Computed band gap and mean nearest-neighbour distance of crystals that contain chlorine

Each row is one of 9 crystals that contain chlorine. The columns hold band gap and mean nearest-neighbour distance. The values come from PBE+D3(BJ) calculations run in VASP 6.6.1.

| crystal | structure | band gap (eV) | mean nearest-neighbour distance (Å) |
|---|---|---|---|
| MgCl2 | Pmma | 4.36 | 2.45 |
| MgCl2 | fluorite | 3.41 | 2.72 |
| Ir2Br3Cl3 | Pm | 1.17 | 2.42 |
| Ag3BrCl2 | P-6m2 | 0.72 | 2.78 |
| CuBiSCl2 | Cmcm | 0.68 | 2.55 |
| MgCrPCl | R3m | 0.00 | 2.49 |
| NbInP2Cl2 | P2/m | 0.00 | 2.53 |
| Ca2FeClO3 | P4/nmm | 0.00 | 2.18 |
| SnCl3 | P-31m | 0.00 | 2.65 |

Sorting by band gap gives no clear order in mean nearest-neighbour distance. The mean nearest-neighbour distance ranges from 2.18 Å for Ca2FeClO3 to 2.78 Å for Ag3BrCl2.